For 11 crystals of the NiAs type that contain tellurium I computed density and lattice parameter a at the SevenNet-0 level in SevenNet 0.13.0. The table gives the values.

| crystal | density (g/cm³) | a (Å) |
|---|---|---|
| MgTe | 4.673 | 4.21 |
| ScTe | 5.596 | 4.11 |
| GeTe | 6.082 | 4.20 |
| TiTe | 6.767 | 3.70 |
| CdTe | 6.775 | 4.33 |
| ZrTe | 7.485 | 3.76 |
| FeTe | 8.325 | 4.09 |
| NiTe | 8.368 | 4.03 |
| PdTe | 8.735 | 4.15 |
| RhTe | 9.330 | 4.08 |
| PtTe | 11.989 | 4.27 |

Within this set, the lattice parameter a does not follow the density in any recognizable manner. I find the largest lattice parameter a for CdTe (4.33 Å) and the smallest for TiTe (3.70 Å). The series NiTe 4.03 Å, PdTe 4.15 Å, PtTe 4.27 Å shows the lattice parameter a rising at each step down the group.